Here we collect calculated effective electron mass and band gap for 8 crystals that contain oxygen. The calculations used revPBE and were run in Quantum ESPRESSO. We took the structures as relaxed with PBE and did not relax them again. The mean atomic mass is included for reference. It is fixed by the formula, not computed.

```
crystal,mean atomic mass (u),electron mass (mₑ),band gap (eV)
Li2MgSi2O6 (R-3),17.3,0.5,3.595
SnSiO4 (C2),35.1,0.7,3.046
AlInO3 (I4/mcm),38.0,0.2,0.848
WTeO6 (P4mm),50.9,0.3,0.372
NaZr2BiO6 (C2/m),51.0,1.6,3.399
Ca2I2O (Cmmm),70.0,0.7,1.983
Cu2PbO2 (I4_1/amd),73.3,0.4,0.720
Ba2Hf4SnPbO12 (Pmm2),75.3,1.0,3.358
```

The band gap and the effective electron mass tend to go together in this table: a larger band gap usually comes with a larger effective electron mass. The trend does not hold for Li2MgSi2O6 and Ba2Hf4SnPbO12. The band gap is 3.595 eV for Li2MgSi2O6 and 3.358 eV for Ba2Hf4SnPbO12, while the effective electron mass is 0.5 mₑ and 1.0 mₑ respectively, so the effective electron mass of Li2MgSi2O6 is smaller. NaZr2BiO6 has the largest effective electron mass in the table (1.6 mₑ), and AlInO3 the smallest (0.2 mₑ).